For 6 crystals of space group C2/m that contain iodine, the density and mean nearest-neighbour distance were calculated with PBEsol, using CP2K. The results are collected in the table that follows. The column for mean atomic mass stands apart from the others, since it is obtained from the formula alone.

```json
[
  {"crystal": "Ca2I3Br", "density (g/cm³)": 3.91, "mean nearest-neighbour distance (Å)": 3.007, "mean atomic mass (u)": 90},
  {"crystal": "Rb12IBr10Cl", "density (g/cm³)": 3.95, "mean nearest-neighbour distance (Å)": 3.511, "mean atomic mass (u)": 83},
  {"crystal": "Rb6IBr5", "density (g/cm³)": 4.01, "mean nearest-neighbour distance (Å)": 3.553, "mean atomic mass (u)": 87},
  {"crystal": "SrTl2PbI6", "density (g/cm³)": 5.92, "mean nearest-neighbour distance (Å)": 3.270, "mean atomic mass (u)": 146},
  {"crystal": "Bi3Sb4I3", "density (g/cm³)": 6.94, "mean nearest-neighbour distance (Å)": 3.144, "mean atomic mass (u)": 149},
  {"crystal": "Bi4AsIO4", "density (g/cm³)": 8.99, "mean nearest-neighbour distance (Å)": 2.492, "mean atomic mass (u)": 110}
]
```

Of all the entries, Bi4AsIO4 shows the highest density and Ca2I3Br the lowest: 8.99 g/cm³ against 3.91 g/cm³. Read row by row, the table suggests that the mean atomic mass mostly follows the density upward. One departure from the rule concerns Rb12IBr10Cl and Ca2I3Br. Although Rb12IBr10Cl has the higher density (3.95 g/cm³, compared with 3.91 g/cm³), its mean atomic mass of 83 u is lower than the 90 u of Ca2I3Br. Separating out the 3 crystals that contain bromine gives an average density of 3.96 g/cm³ for this group and 7.28 g/cm³ for all others.